Using VASP with r2SCAN, we calculated the band gaps of 9 crystals of space group Cm. The table summarises these values. The crystal structures were not relaxed with the same method. That step had already been done with PBEsol. The mean atomic mass is simply worked out from the formula, so it is not a result of the calculations.

```
crystal      band gap (eV)  mean atomic mass (u)
IrTeS                  0.0                 117.3
ZrHf5Al2N2             0.0                 106.6
AlGa2Sb2As             0.5                  80.8
AlGa2In2As5            0.8                  77.1
Al5InSb4As2            0.9                  73.9
Al2InAs3               1.7                  65.6
Al3Ga2InAs6            1.1                  65.4
ScIn3N4                1.1                  55.7
Al2GaB3N6              4.7                  20.0
```

Crystals with a larger band gap mostly have a lower mean atomic mass, although this is a tendency rather than a strict rule. Compare Al2InAs3 with ScIn3N4. Although the band gap of Al2InAs3 (1.7 eV) is larger than that of ScIn3N4 (1.1 eV), the mean atomic mass of Al2InAs3 (65.6 u) is higher than that of ScIn3N4 (55.7 u).